Table of density, formation energy and mean nearest-neighbour distance for crystals of space group Pm-3m

For each of 6 crystals of space group Pm-3m the table gives density, formation energy and mean nearest-neighbour distance from r2SCAN calculations run in the unnamed plane-wave code.

```
crystal,density (g/cm³),formation energy (eV/atom),mean nearest-neighbour distance (Å)
Mg3ZnO4,4.46,-2.61,2.111
CaZn3F8,4.86,-2.87,2.195
Ge3SnSe4,5.74,-0.17,2.868
La4Mg3InAg8,7.06,-0.29,3.115
Hf3CuN4,12.13,-1.42,2.238
Hf3CdN4,12.23,-1.35,2.286
```

No crystal in the table exceeds La4Mg3InAg8 in mean nearest-neighbour distance (3.115 Å), and none falls below Mg3ZnO4 (2.111 Å). A higher formation energy generally goes with a larger mean nearest-neighbour distance here, though not in every case. Not every pair fits. Although the formation energy of Mg3ZnO4 is higher than that of CaZn3F8 (−2.61 eV/atom, −2.87 eV/atom), its mean nearest-neighbour distance, 2.111 Å, is smaller than the 2.195 Å of CaZn3F8.